Using VASP with LDA, we computed the band gap and mean nearest-neighbour distance of 7 sheets that contain scandium. The table gives the values.

| crystal | band gap (eV) | mean nearest-neighbour distance (Å) |
|---|---|---|
| ScCuAsCl | 0.000 | 2.4248 |
| Sc2GeS4 | 0.000 | 2.4682 |
| Sc2GeTe2Se2 | 0.000 | 2.6952 |
| Sc2SnTe4 | 0.356 | 2.9034 |
| ScSnSbTe4 | 0.532 | 2.9514 |
| Sc2GeTe4 | 0.650 | 2.8465 |
| ScSbTe2Se | 0.786 | 2.8505 |

As a tendency, a larger band gap went with a larger mean nearest-neighbour distance in this table. Comparing Sc2GeTe4 with Sc2SnTe4 gave an exception. Sc2GeTe4 had a larger band gap, 0.650 eV against 0.356 eV, and still a mean nearest-neighbour distance that was smaller, 2.8465 Å against 2.9034 Å.